# Crystals of two elements: density of states near the Fermi level and Fermi velocity

Calculations with LDA in FLEUR provided the density of states near the Fermi level and Fermi velocity for the 9 crystals of two elements in the following table. With r2SCAN, the crystal structures had been relaxed prior to the calculations reported here. No calculation is needed for the mean atomic mass, which is determined by the formula.

| crystal | DOS within 0.2 eV of the Fermi level (states/eV per atom) | mean atomic mass (u) | mean Fermi velocity (×10⁵ m/s) |
|---|---|---|---|
| Hf2C (CdI2 type) | 0.7 | 123.0 | 3.212 |
| VNi2 (Immm) | 0.9 | 56.1 | 3.461 |
| ZrAl (Cmcm) | 0.7 | 59.1 | 3.800 |
| TiAl (P4/mmm) | 0.9 | 37.4 | 3.538 |
| MgZr (R-3m) | 0.6 | 57.8 | 4.252 |
| Cu2Ir (CdI2 type) | 0.7 | 106.4 | 4.215 |
| GaP (rock salt) | 0.5 | 50.3 | 8.390 |
| TaN (zinc blende) | 0.7 | 97.5 | 3.987 |
| TaN (rock salt) | 0.4 | 97.5 | 9.546 |

Of all entries, TaN (rock salt) has the highest Fermi velocity (9.546 ×10⁵ m/s) and Hf2C the lowest (3.212 ×10⁵ m/s). On the whole, the density of states near the Fermi level runs against the Fermi velocity, with a higher Fermi velocity usually accompanied by a lower density of states near the Fermi level. Compared with Hf2C, TiAl has the higher Fermi velocity (3.538 ×10⁵ m/s against 3.212 ×10⁵ m/s), but its density of states near the Fermi level, 0.9 states/eV per atom, is higher than the 0.7 states/eV per atom of Hf2C.